The table lists change in volume per atom, distance to the site's neighbours and density of states near the Fermi level for 11 point defects in crystals that contain zirconium, calculated with PBEsol in VASP 6.6.1.

```
crystal     crystal structure                                             defect  change in volume (%)  mean distance to neighbours (Å)  DOS within 0.4 eV of the Fermi level (states/eV per atom)
ZrHfN2                  P-3m1                                           16.7% Ta                 -0.69                            2.210                                                      0.329
Zr2Hf3N5                 Immm                                              10% C                  0.83                            2.253                                                      0.293
ZrMoN2                  P-6m2                                           11.1% Hf                 -0.18                            2.259                                                      0.523
ZrN                 NiAs type                                            5.56% P                  2.84                            2.424                                                      0.270
ZrC                 rock salt                         Bi-doped, cell of 32 atoms                  1.79                            2.447                                                      0.242
ZrMo2             cubic Laves                         Ni-doped, cell of 24 atoms                 -1.29                            2.632                                                      0.768
ZrTi3Si3Ge                 Pm  8.33% Sb, +2.4% biaxial strain in the (001) plane                  1.12                            2.750                                                      0.488
ZrCuSi2                P4/nmm                                             25% Hf                 -0.52                            2.829                                                      0.372
Zr2Cu                  I4/mmm                         Zn-doped, cell of 27 atoms                  0.57                            2.960                                                      0.730
Zr2Si                  I4/mcm                                           6.25% Ta                 -1.25                            3.149                                                      0.530
ZrNb2             cubic Laves                                             25% Hf                 -0.40                            3.242                                                      1.544
```

As a rule, the distance to the site's neighbours is larger in crystals whose density of states near the Fermi level is higher. ZrHfN2 with 16.7% Ta and Bi-doped ZrC go against this tendency. ZrHfN2 with 16.7% Ta has the higher density of states near the Fermi level (0.329 states/eV per atom against 0.242 states/eV per atom), yet its distance to the site's neighbours is smaller: 2.210 Å against 2.447 Å.

ZrMoN2 with 11.1% Hf (0.523 states/eV per atom) and Zr2Si with 6.25% Ta (0.530 states/eV per atom) are close in density of states near the Fermi level, yet their distance to the site's neighbours is 2.259 Å and 3.149 Å. The largest distance to the site's neighbours in the table belongs to ZrNb2 with 25% Hf (3.242 Å), the smallest to ZrHfN2 with 16.7% Ta (2.210 Å). Averaged over the 4 crystals that contain nitrogen, distance to the site's neighbours is 2.287 Å. Over the remaining crystals it is 2.858 Å.